## Results: formation energy and lattice parameter a of crystals of space group R-3m that contain carbon

For 11 crystals of space group R-3m that contain carbon, the formation energy and lattice parameter a were computed with PBE using SIESTA, and the results are collected in the following table.

| crystal | formation energy (eV/atom) | a (Å) |
|---|---|---|
| Ti4VC5 | −0.854 | 3.0413 |
| ScVC2 | −0.561 | 3.0763 |
| NbVC2 | −0.547 | 3.0796 |
| TiNbC2 | −0.821 | 3.1253 |
| HfTaC2 | −0.905 | 3.2271 |
| Au4C3 | 1.638 | 3.2733 |
| Hf4C3N | −1.296 | 3.2810 |
| Hf5Al2C3 | −0.802 | 3.2898 |
| Zr2CO | −1.891 | 3.2947 |
| Zr2CN | −1.516 | 3.2948 |
| In2CO | 0.082 | 3.4451 |

Of the crystals listed, Au4C3 has the highest formation energy, 1.638 eV/atom, and Zr2CO has the lowest formation energy, −1.891 eV/atom. No clear relation between lattice parameter a and formation energy is apparent in this table.